We ran r2SCAN calculations in VASP for 10 crystals of space group P3m1. The table shows the resulting volume per atom and formation energy.

| crystal | volume per atom (Å³) | formation energy (eV/atom) |
|---|---|---|
| Ta2WMoN4 | 10.464 | -0.82 |
| HfNbCN | 11.411 | -1.26 |
| AlWCN | 11.838 | -0.36 |
| Al3In3PN5 | 14.157 | -0.64 |
| Ru3Mo2 | 14.416 | 0.10 |
| Si11Ge | 20.303 | 0.02 |
| CuAuBiSb | 22.437 | 0.02 |
| Al4Tl4SbAs3P4 | 25.706 | -0.17 |
| In3Sb2N | 28.128 | 0.15 |
| Ge2Pb | 28.364 | 0.21 |

As a rule, a larger volume per atom comes with a higher formation energy. There may be exceptions. Compare Al4Tl4SbAs3P4 (volume per atom 25.706 Å³, formation energy -0.17 eV/atom) with Ru3Mo2 (volume per atom 14.416 Å³, formation energy 0.10 eV/atom). Al4Tl4SbAs3P4 has the larger volume per atom, yet the lower formation energy.

The mean volume per atom is 25.424 Å³ for the 3 crystals that contain antimony. It is 15.850 Å³ for the remaining crystals. Of all crystals in the table, Ge2Pb has the largest volume per atom (28.364 Å³). Ta2WMoN4 has the smallest volume per atom (10.464 Å³). Compare Al3In3PN5 and Ru3Mo2. The volume per atom is nearly equal (14.157 Å³ and 14.416 Å³). The formation energy, however, is -0.64 eV/atom and 0.10 eV/atom.

Some of these crystals are known only on paper. These calculations do not tell us which ones can be made.